# Table of net spin moment per atom, density of states near the Fermi level and work function for films that contain iron

Calculations with PBE in the unnamed plane-wave code gave the net spin moment per atom, density of states near the Fermi level and work function of 11 films that contain iron, which are collected in the table below.

<table>
<tr><th>crystal</th><th>crystal structure</th><th>film</th><th>net moment per atom (μB)</th><th>DOS within 0.2 eV of the Fermi level (states/eV per atom)</th><th>work function (eV)</th></tr>
<tr><td>TiFeB2(100)</td><td>Pmn2_1</td><td>6.0 Å</td><td>0.2</td><td>0.555</td><td>4.286</td></tr>
<tr><td>Fe3Co(010)</td><td>Cmmm</td><td>8.1 Å</td><td>2.4</td><td>0.882</td><td>4.828</td></tr>
<tr><td>La2ScFeO6(11-20)</td><td>P-6m2</td><td>5.7 Å</td><td>0.4</td><td>0.211</td><td>2.629</td></tr>
<tr><td>Fe2NiRu(110)</td><td>P4/mmm</td><td>6.3 Å</td><td>1.9</td><td>1.533</td><td>4.853</td></tr>
<tr><td>FeNi2(001)</td><td>I4/mmm</td><td>10.6 Å</td><td>1.3</td><td>0.910</td><td>4.524</td></tr>
<tr><td>FeNi3(100)</td><td>I4/mmm</td><td>3.5 Å</td><td>1.3</td><td>1.259</td><td>4.715</td></tr>
<tr><td>Ga2Fe3Ni3(111)</td><td>–</td><td>8 Å, Ni at the surface</td><td>1.1</td><td>0.743</td><td>4.715</td></tr>
<tr><td>Fe3Co2Pt(100)</td><td>P2/m</td><td>19.0 Å</td><td>2.1</td><td>0.749</td><td>4.865</td></tr>
<tr><td>MnFeGe4(100)</td><td>I422</td><td>8.9 Å</td><td>0.5</td><td>0.717</td><td>4.505</td></tr>
<tr><td>FePd(11-20)</td><td>R-3m</td><td>9.5 Å</td><td>1.6</td><td>0.938</td><td>4.353</td></tr>
<tr><td>ZrTiFe2H2(010)</td><td>Amm2</td><td>9.0 Å</td><td>0.2</td><td>0.580</td><td>3.457</td></tr>
</table>

The crystals TiFeB2(100) and FePd(11-20) had nearly the same work function (4.286 eV and 4.353 eV) but clearly different values of net spin moment per atom (0.2 μB and 1.6 μB). Crystals with a larger work function tended to have a larger net spin moment per atom as well. Compared with FePd(11-20), Ga2Fe3Ni3(111) had a larger work function, 4.715 eV against 4.353 eV, and yet a smaller net spin moment per atom, 1.1 μB against 1.6 μB, contrary to the tendency.